## Crystals with the Heusler structure: density, formation energy and volume per atom

We calculated the density, formation energy and volume per atom of 14 crystals with the Heusler structure with SevenNet-l3i5, using SevenNet. The table collects the results.

```
crystal  density (g/cm³)  formation energy (eV/atom)  volume per atom (Å³)
Al2CoRu            7.016                       -0.69                  12.7
TaAlCo2           10.245                       -0.50                  13.2
LiPd2Bi           10.070                       -0.44                  17.7
CuPd2Sn           10.339                       -0.40                  15.9
Ta2RuRe           16.540                       -0.37                  16.3
LiGa2Ru            7.332                       -0.36                  14.0
Ta2RuW            16.205                       -0.29                  16.6
LiY2Ru             5.610                       -0.28                  21.2
ZnCo2Ge            8.969                       -0.17                  11.8
LiAg2Ge            7.342                       -0.16                  16.7
Co2NiGe            8.940                       -0.14                  11.6
Co2PtGe           12.493                       -0.09                  12.8
Co2PdGe            9.660                       -0.06                  12.8
Fe2RuPb           11.334                        0.54                  15.4
```

No clear link between the formation energy and the volume per atom shows up in these rows. Co2NiGe -0.14 eV/atom, Co2PdGe -0.06 eV/atom, Co2PtGe -0.09 eV/atom. Going down the group, the formation energy does not move in one direction throughout.